Films with (11-20) faces: minimum direct gap and electron affinity

The table below lists the minimum direct gap and electron affinity of 15 films with (11-20) faces, calculated with PBE in VASP.

```
crystal          crystal structure             film  minimum direct gap (eV)  electron affinity (eV)
ScInO3(11-20)                  R3c            5.5 Å                     1.92                     4.6
LiGaSe2(11-20)                 R3m            6.1 Å                     1.45                     4.4
In2SbAs(11-20)                 R3m            6.8 Å                     0.54                     4.4
GaAlAs2(11-20)                 R3m           12.2 Å                     1.14                     4.1
Al4GaAs5(11-20)                R3m            4.1 Å                     2.00                     3.7
MgAlGaO4(11-20)                R3m            6.3 Å                     2.46                     3.7
SrAl2Si2(11-20)              P-3m1            4.2 Å                     0.90                     3.3
Ge(11-20)                 P6_3/mmc  6.0 Å, H-capped                     2.07                     3.1
ScAlO3(11-20)                  R-3            5.1 Å                     3.37                     3.0
Si5Ge(11-20)                  P3m1  3.9 Å, H-capped                     2.13                     3.0
RbLaCl4(11-20)                R-3m           10.2 Å                     3.93                     2.9
LiAlO2(11-20)                 R-3m            4.2 Å                     2.48                     2.8
ScAlN2(11-20)                  R3m            9.8 Å                     1.98                     2.3
Cs2IF(11-20)                  R-3m            9.6 Å                     3.44                     1.7
Sr2H3I(11-20)                P-3m1            4.2 Å                     3.07                     1.5
```

Sorting the table by minimum direct gap shows the electron affinity changing in the opposite direction in most cases, if not in all. Not every pair follows it, however. For MgAlGaO4(11-20) the minimum direct gap is 2.46 eV and for ScAlN2(11-20) it is 1.98 eV, so MgAlGaO4(11-20) has the larger minimum direct gap, but its electron affinity of 3.7 eV is larger than the 2.3 eV found for ScAlN2(11-20). The crystals Al4GaAs5(11-20) and ScAlN2(11-20) have nearly the same minimum direct gap, 2.00 eV and 1.98 eV, but their electron affinity differs clearly, at 3.7 eV and 2.3 eV. Of the crystals in the table, ScInO3(11-20) has the largest electron affinity, at 4.6 eV, and Sr2H3I(11-20) has the smallest, at 1.5 eV. The 3 crystals that contain arsenic have a mean electron affinity of 4.1 eV, while the remaining ones average 3.0 eV.